Films with (001) faces that contain nickel with their calculated work function, density of states near the Fermi level and surface energy

Listed are 8 films with (001) faces that contain nickel and their work function, density of states near the Fermi level and surface energy. The calculations used PBE and were carried out in Quantum ESPRESSO 7.5.

| crystal | crystal structure | film | work function (eV) | DOS within 0.2 eV of the Fermi level (states/eV per atom) | surface energy (J/m²) |
|---|---|---|---|---|---|
| NiMo(001) | P4/nmm | 10.9 Å | 4.2 | 1.6 | 3.506 |
| Fe4Ni(001) | I4/mmm | 21.3 Å | 3.9 | 1.0 | 2.467 |
| ZrNi(001) | Cmcm | 10.2 Å | 3.9 | 0.9 | 1.873 |
| NiPd(001) | Pmmn | 5.4 Å | 4.7 | 1.8 | 1.590 |
| NiGe(001) | Pnma | 8.8 Å | 4.5 | 0.5 | 1.370 |
| YNi(001) | Pnma | 11.0 Å | 3.1 | 0.7 | 1.275 |
| Al4Ni(001) | I4/m | 9.7 Å | 4.2 | 0.3 | 0.895 |
| Ni2AsPS2(001) | P2_1 | 5.6 Å | 4.8 | 0.8 | 0.474 |

The surface energy is highest for NiMo(001), at 3.506 J/m², and lowest for Ni2AsPS2(001), at 0.474 J/m². Where the density of states near the Fermi level is higher, the surface energy is mostly higher too.

Not every crystal fits. NiPd(001) has the higher density of states near the Fermi level (1.8 states/eV per atom, against 1.0 states/eV per atom for Fe4Ni(001)) but the lower surface energy (1.590 J/m², against 2.467 J/m²). Ni2AsPS2(001) and NiGe(001) form a further exception. For Ni2AsPS2(001) the density of states near the Fermi level is 0.8 states/eV per atom and for NiGe(001) it is 0.5 states/eV per atom, so Ni2AsPS2(001) has the higher density of states near the Fermi level. Even so, the surface energy of Ni2AsPS2(001), 0.474 J/m², is lower than that of NiGe(001), 1.370 J/m².